## Table of density and minimum optical phonon frequency for crystals of three elements

Calculated here with BLYP in SIESTA 5.4.2: density and minimum optical phonon frequency of 14 crystals of three elements, one row per crystal. For reference, the mean atomic mass is read off the formula rather than calculated.

```
crystal,structure,density (g/cm³),mean atomic mass (u),min. optical phonon at Γ (cm⁻¹)
Mg2FeH6,Fm-3m,2.715,12.28,-190
VRuO4,Cmmm,5.617,36.00,-302
HfSiO4,Cmmm,6.998,45.10,149
ScAl3C3,P6_3/mmc,3.149,23.13,61
Al2PN,P3m1,2.559,24.74,155
ZrSiO4,Cmmm,4.658,30.55,147
PbZrO3,cubic perovskite,7.556,69.28,-115
Y2ZnPt,P4/mmm,8.030,109.57,73
TiSiO4,Cmmm,4.008,23.32,57
Ta6CN2,P312,14.787,125.08,111
Sc3PbB,Pm-3m,5.498,70.58,101
HfWO4,P4/mmm,10.819,71.05,-125
GaAl3N4,P-4m2,3.801,25.84,183
Sc3InB,Pm-3m,4.061,52.10,109
```

The highest minimum optical phonon frequency in the table belongs to GaAl3N4 (183 cm⁻¹), the lowest minimum optical phonon frequency to VRuO4 (-302 cm⁻¹). Knowing the minimum optical phonon frequency of a crystal here says little about its density. With BLYP, expect volumes a little above measurement and densities a little below. In this table, a minus sign on a phonon frequency means that the frequency is imaginary, and with such a mode the structure cannot be stable in its present form.